# Data on formation energy, band gap, volume per atom and density for crystals that contain rubidium

Listed below are 12 crystals that contain rubidium with their formation energy, band gap, volume per atom and density, all calculated with r2SCAN in VASP.

```
crystal,formation energy (eV/atom),band gap (eV),volume per atom (Å³),density (g/cm³)
RbIn6Au4 (P-6m2),-0.3263,0.00,23.7,9.969
RbSrCl3 (P4/mbm),-2.5742,5.62,34.0,2.730
RbAl6Au4 (P-6m2),-0.3743,0.00,18.6,8.381
Rb2PdC2 (P-3m1),-0.0954,1.69,26.5,3.776
RbNaBeF4 (P6_3),-3.2626,7.03,16.2,2.832
Rb2KBi (F-43m),-0.4865,0.69,43.3,4.015
Rb3NaH4 (C2),-0.2231,3.29,23.5,2.500
RbWO3 (cubic perovskite),-2.2322,0.00,12.6,8.367
RbCd6Au4 (P-6m2),-0.2276,0.00,22.9,10.210
RbMgBi (P4/nmm),-0.6196,0.84,35.9,4.911
RbHf2AlO6 (P4/mmm),-3.2117,2.95,14.2,6.614
CsRb2KZr2F12 (P3m1),-3.6887,7.51,17.5,3.978
```

Close in density, at 4.015 g/cm³ and 3.978 g/cm³, the crystals Rb2KBi and CsRb2KZr2F12 still differ markedly in band gap, with 0.69 eV and 7.51 eV. Crystals with a higher density mostly have a smaller band gap, though there are exceptions. For CsRb2KZr2F12 (density 3.978 g/cm³, band gap 7.51 eV) and Rb3NaH4 (density 2.500 g/cm³, band gap 3.29 eV), the tendency fails: the higher density belongs to CsRb2KZr2F12, yet its band gap is larger. Crystals that contain gold, 3 in all, reach a mean band gap of 0.00 eV. The remaining ones come to 3.29 eV.